Summary of band gap and ionisation energy for films with (110) faces

The following table contains calculated values of the band gap and ionisation energy for 12 films with (110) faces. The calculations were performed in the unnamed code with HSE06. All crystal structures had been relaxed with PBEsol before the present calculations were made.

| crystal | crystal structure | film | band gap (eV) | ionisation energy (eV) |
|---|---|---|---|---|
| YSc2N3(110) | I4/mmm | 4.6 Å | 1.4 | 3.42 |
| BaSrBiCl(110) | P4/mmm | 9.9 Å | 0.9 | 3.46 |
| YNiBi(110) | half-Heusler | 9.0 Å | 0.3 | 3.52 |
| TiPtGe(110) | half-Heusler | 10.5 Å | 0.4 | 4.47 |
| PbS(110) | rock salt | 18.8 Å | 0.6 | 4.48 |
| GaCuSe2(110) | I-42d | 17.7 Å | 1.8 | 5.74 |
| GaP(110) | zinc blende | 21.1 Å | 1.7 | 5.77 |
| Cu4SeO(110) | P-43m | 6.6 Å | 1.6 | 5.81 |
| AlP(110) | zinc blende | 9.7 Å | 1.7 | 6.25 |
| CuCl(110) | zinc blende | 7.5 Å | 3.2 | 6.45 |
| HfO2(110) | – | 11 Å, O at the surface | 5.2 | 6.61 |
| TiO2(110) | I4_1/amd | 9.3 Å | 3.8 | 7.71 |

A tendency is apparent: where the ionisation energy is higher, the band gap is usually larger as well. One exception is TiPtGe(110), compared with YSc2N3(110). Although the ionisation energy of TiPtGe(110) is higher (4.47 eV against 3.42 eV), its band gap (0.4 eV) is smaller than that of YSc2N3(110) (1.4 eV).